### Computed band gaps across crystals that contain oxygen

Calculated band gaps are given for 11 crystals that contain oxygen, using PBEsol as implemented in CP2K 2026.2. Unlike the other columns, the mean atomic mass comes from the formula alone.

```
crystal           structure  band gap (eV)  mean atomic mass (u)
Ta2Cd2O7              Fd-3m           1.99                  63.5
LuGaO3                 R-3c           3.56                  58.5
GaCd4CuO6              P2/m           0.00                  56.6
HfTiSn2O6            P4/mmm           1.06                  56.0
LiWO2                  R-3m           0.00                  55.7
Zr3HfO8                C2/m           3.56                  48.3
HfSiO4               I4_1/a           4.95                  45.1
WMo2TeO12              Imm2           0.38                  43.5
Mg2HfTiO6                R3           3.84                  37.1
CaCoO3     cubic perovskite           0.00                  29.4
Na2O           antifluorite           2.00                  20.7
```

We see no systematic dependence of mean atomic mass on band gap here. Despite similar band gaps, 1.99 eV for Ta2Cd2O7 and 2.00 eV for Na2O, their mean atomic masses differ clearly: 63.5 u against 20.7 u. Among the 4 crystals that contain hafnium, the mean band gap is 3.35 eV. For all others it is 1.13 eV.